The band gaps of crystals of three elements from calculations

For 8 crystals of three elements, we compute the band gaps with LDA, using GPAW, and collect the results in the table below. Before these calculations, we relax the crystal structures with HSE06. Unlike the other columns, the mean atomic mass is not a calculated result but follows from the formula.

```
crystal,structure,mean atomic mass (u),band gap (eV)
Bi2SO2,Pnnm,96,0.8
MgGeO3,Cmcm,29,2.8
Ga8Sb7P,P3m1,90,0.0
Al2Ga3As5,Imm2,64,0.8
Ga3SbN2,Cmc2_1,60,0.6
In2SeS4,I4/m,62,1.6
ZrSnO4,I4_1md,46,2.3
SrTiO3,I4/mcm,37,1.8
```

The largest band gap we find is that of MgGeO3, 2.8 eV, and the smallest band gap is that of Ga8Sb7P, 0.0 eV. Crystals with a larger band gap tend to have a lower mean atomic mass. The trend breaks for Bi2SO2 and Ga3SbN2. Although the band gap of Bi2SO2 is larger (0.8 eV, compared with 0.6 eV for Ga3SbN2), the mean atomic mass of Bi2SO2 is higher (96 u, compared with 60 u). Averaged over the 3 crystals that contain gallium, the band gap is 0.5 eV. For the remaining crystals, the mean is 1.9 eV. With LDA, calculated band gaps usually fall below the measured ones.